## Crystals of space group C2/m that contain nitrogen: formation energy, mean nearest-neighbour distance and density

This table lists the formation energy, mean nearest-neighbour distance and density of 11 crystals of space group C2/m that contain nitrogen. The values were calculated with r2SCAN+D3(BJ) in the unnamed code.

| crystal | formation energy (eV/atom) | mean nearest-neighbour distance (Å) | density (g/cm³) |
|---|---|---|---|
| AlGa3In2N6 | -0.280 | 2.097 | 7.44 |
| Zr3TiNb2N6 | -1.718 | 2.188 | 7.37 |
| Zr3CN2 | -1.756 | 2.293 | 7.08 |
| YGa4N5 | -0.550 | 2.059 | 6.97 |
| ScInN2 | -1.097 | 2.256 | 6.56 |
| Ti3CN2 | -1.743 | 2.108 | 5.32 |
| Sc4InN5 | -1.801 | 2.218 | 5.27 |
| YSc4N5 | -2.192 | 2.222 | 4.72 |
| YAl4N5 | -1.442 | 2.002 | 4.58 |
| TeH4C9N2 | 0.136 | 1.272 | 2.56 |
| H4SeC9N2 | 0.124 | 1.257 | 2.17 |

When the mean nearest-neighbour distance is larger, the formation energy is usually lower. One exception can be seen when ScInN2 is compared with Ti3CN2. ScInN2 has the larger mean nearest-neighbour distance, 2.256 Å against 2.108 Å. But its formation energy is higher, -1.097 eV/atom against -1.743 eV/atom. Of all crystals in the table, TeH4C9N2 has the highest formation energy, at 0.136 eV/atom. YSc4N5 has the lowest formation energy, at -2.192 eV/atom. The 3 crystals that contain scandium have a mean formation energy of -1.697 eV/atom. The other crystals have a mean formation energy of -0.904 eV/atom.